None of the numbers below were measured. The degree of spin polarisation near the Fermi level and density of states near the Fermi level of these 19 crystals of four elements were calculated with PBEsol in FLEUR MaX-R8.1. The crystal structures were relaxed beforehand with r2SCAN, a different method from the one used for these values. The average atomic mass comes from the chemical formula rather than from the calculations.

| crystal | degree of spin polarisation (%) | DOS within 0.2 eV of the Fermi level (states/eV per atom) | mean atomic mass (u) |
|---|---|---|---|
| CrAl2FeCo4 (R-3m) | 94.0 | 0.603 | 49.7 |
| SrMnAuAs2 (I-4m2) | 65.5 | 0.252 | 97.9 |
| InCoAgAu (F-43m) | 64.3 | 1.068 | 119.6 |
| MnFe2NiPt2 (P4/mmm) | 55.6 | 0.914 | 102.6 |
| Ba2TaFeO6 (P4/mmm) | 51.4 | 0.241 | 60.7 |
| TiTa2Cr2C5 (I4/mmm) | 49.0 | 0.499 | 57.4 |
| TaFePb2O6 (P4/mmm) | 48.3 | 0.292 | 74.7 |
| MnFe2PdPt2 (P4/mmm) | 43.8 | 0.699 | 110.5 |
| SrMnCuAs2 (I-4m2) | 42.3 | 0.333 | 71.2 |
| MnFeNi3Pd3 (Pmmm) | 40.8 | 0.686 | 75.8 |
| MnCoPdPt (Pmmm) | 37.1 | 1.227 | 103.8 |
| MnFeCo2Ni4 (Pmm2) | 21.0 | 0.975 | 57.9 |
| CoCuRhIr (P3m1) | 14.6 | 1.007 | 104.4 |
| CoPdPtRu (Pmmm) | 13.8 | 1.532 | 115.4 |
| Sr2FeBiO6 (Fm-3m) | 9.8 | 0.177 | 53.6 |
| AlCoCuIr (P3m1) | 9.2 | 0.928 | 85.4 |
| TiAl3Co3Mo (R-3m) | 8.4 | 0.802 | 50.2 |
| Al4CoPtRu2 (Cmmm) | 5.5 | 0.401 | 70.5 |
| TiTaCN (P-6m2) | 0.0 | 0.681 | 63.7 |

In this table, density of states near the Fermi level and degree of spin polarisation near the Fermi level show no clear connection. CrAl2FeCo4 has the highest degree of spin polarisation near the Fermi level in the table, at 94.0 %, and TiTaCN the lowest, at 0.0 %.